### Computed surface energy and mean nearest-neighbour distance of films with (010) faces

The table covers 10 films with (010) faces. Their surface energy and mean nearest-neighbour distance were not measured but calculated, using PET-MAD-S 1.6 as implemented in UPET.

| crystal | crystal structure | film | surface energy (J/m²) | mean nearest-neighbour distance (Å) |
|---|---|---|---|---|
| Rb2NiTe2(010) | Immm | 8.2 Å | 0.404 | 2.900 |
| AuPtSn8(010) | C222 | 11.8 Å | 0.388 | 2.789 |
| WMoSi4(010) | Cmmm | 15.7 Å | 2.109 | 2.553 |
| GeSnTeS(010) | Cm | 8.4 Å | 0.289 | 2.525 |
| AlIn2As3(010) | Imm2 | 12.6 Å | 0.588 | 2.521 |
| MgGeP2(010) | Pna2_1 | 4.1 Å | 0.649 | 2.286 |
| CaF2(010) | Pnma | 8.9 Å | 0.773 | 2.253 |
| Sc2InN3(010) | Immm | 4.5 Å | 1.179 | 2.205 |
| W6C5(010) | C2/m | 4.6 Å | 2.972 | 2.123 |
| SiO2(010) | Pna2_1 | 10.6 Å | 2.137 | 1.588 |

Where the surface energy was higher, the mean nearest-neighbour distance was mostly smaller. WMoSi4(010) and MgGeP2(010) did not fit this. The surface energy of WMoSi4(010) was higher (2.109 J/m² against 0.649 J/m²), but its mean nearest-neighbour distance, 2.553 Å, was larger than the 2.286 Å of MgGeP2(010).

With almost equal surface energies, 2.109 J/m² for WMoSi4(010) and 2.137 J/m² for SiO2(010), the two crystals still differed clearly in mean nearest-neighbour distance: 2.553 Å against 1.588 Å. W6C5(010) came out with the highest surface energy (2.972 J/m²), while GeSnTeS(010) had the lowest (0.289 J/m²).